Calculated distance to the site's neighbours and change in volume per atom for 6 point defects in crystals that contain silicon are tabulated here. Method: GAM, program: VASP.

```json
[
  {"crystal": "TiSi2GeO8", "crystal structure": "Pm", "defect": "Ga-doped, cell of 48 atoms", "mean distance to neighbours (Å)": 1.9779, "change in volume (%)": 0.695},
  {"crystal": "WSi2", "crystal structure": "P6_222", "defect": "5.56% As", "mean distance to neighbours (Å)": 2.6038, "change in volume (%)": 0.943},
  {"crystal": "NiSi2", "crystal structure": "fluorite", "defect": "Mn-doped, cell of 24 atoms", "mean distance to neighbours (Å)": 2.3854, "change in volume (%)": 0.548},
  {"crystal": "TiWSi3C5", "crystal structure": "P3m1", "defect": "B-doped, cell of 40 atoms", "mean distance to neighbours (Å)": 2.0162, "change in volume (%)": 0.893},
  {"crystal": "AlCo2Si2", "crystal structure": "P-3m1", "defect": "In-doped, cell of 45 atoms", "mean distance to neighbours (Å)": 2.4406, "change in volume (%)": 1.527},
  {"crystal": "ZnCdSi2P4", "crystal structure": "I-4", "defect": "Au-doped, cell of 40 atoms", "mean distance to neighbours (Å)": 2.4555, "change in volume (%)": -0.762}
]
```

Of all entries, WSi2 with 5.56% As has the largest distance to the site's neighbours at 2.6038 Å, while Ga-doped TiSi2GeO8 has the smallest at 1.9779 Å. The distance to the site's neighbours and the change in volume per atom show no clear relation in this table.